Calculated minimum direct gap, electron affinity and ionisation energy for films that contain indium

Each row is one of 8 films that contain indium. The columns give minimum direct gap, electron affinity and ionisation energy. Every value was calculated with r2SCAN+rVV10, using the unnamed code. These calculations start from structures relaxed with PBEsol.

| crystal | crystal structure | film | minimum direct gap (eV) | electron affinity (eV) | ionisation energy (eV) |
|---|---|---|---|---|---|
| La2ScInO6(010) | P2_1/c | 11.7 Å | 3.4 | 2.624 | 5.9 |
| AlInAsP(11-20) | R3m | 4.1 Å | 2.3 | 3.622 | 5.8 |
| AlIn4As2P3(11-20) | R3m | 6.2 Å | 0.9 | 4.648 | 5.4 |
| AlGaInSb2P(110) | C222_1 | 17.2 Å | 1.0 | 3.734 | 4.7 |
| In3AsPN(11-20) | P3m1 | 6.0 Å | 0.9 | 4.483 | 5.2 |
| AlIn2Cu3O6(100) | C2/m | 10.1 Å | 1.1 | 4.421 | 5.0 |
| AlInCu2O4(10-10) | P-3m1 | 5.3 Å | 1.5 | 4.144 | 5.0 |
| GaIn3AsN3(11-20) | P3m1 | 7.1 Å | 0.3 | 4.575 | 4.7 |

The electron affinity and the minimum direct gap tend to move in opposite directions. Crystals with a larger electron affinity mostly have a smaller minimum direct gap. AlIn4As2P3(11-20) goes against this trend. Its electron affinity is larger than that of GaIn3AsN3(11-20), 4.648 eV against 4.575 eV. Yet its minimum direct gap is larger, 0.9 eV against 0.3 eV. The 4 crystals that contain arsenic have a mean electron affinity of 4.332 eV. The others average 3.731 eV.